The table lists maximum zone-centre phonon frequency without LO shift, effective hole mass and volume per atom for 9 crystals of three elements. All values were calculated with LDA in VASP 6.6.1.

| crystal | structure | max. phonon at Γ, no LO shift (cm⁻¹) | hole mass (mₑ) | volume per atom (Å³) |
|---|---|---|---|---|
| RbYTe2 | R-3m | 182.00 | 0.300 | 34.7 |
| Mg3ZnSe4 | P3m1 | 332.07 | 0.413 | 24.5 |
| Ga2AsP | Pmn2_1 | 372.62 | 0.149 | 20.8 |
| TaSbC2 | R3m | 739.63 | 0.570 | 18.2 |
| Al2CS | R3m | 745.20 | 0.501 | 15.1 |
| LaLuO3 | R-3c | 678.61 | 0.915 | 14.1 |
| Sc5GaN6 | P-62m | 657.54 | 0.367 | 12.5 |
| TiSi7C8 | P3m1 | 927.82 | 0.845 | 10.5 |
| MgSiO3 | C2/m | 1042.15 | 2.401 | 9.7 |

The highest maximum zone-centre phonon frequency without LO shift belongs to MgSiO3 (1042.15 cm⁻¹). The lowest maximum zone-centre phonon frequency without LO shift belongs to RbYTe2 (182.00 cm⁻¹). Look at maximum zone-centre phonon frequency without LO shift and volume per atom side by side. A higher maximum zone-centre phonon frequency without LO shift usually comes with a smaller volume per atom. Take TaSbC2 and Sc5GaN6. TaSbC2 has the higher maximum zone-centre phonon frequency without LO shift, 739.63 cm⁻¹ against 657.54 cm⁻¹. But its volume per atom is larger, 18.2 Å³ against 12.5 Å³.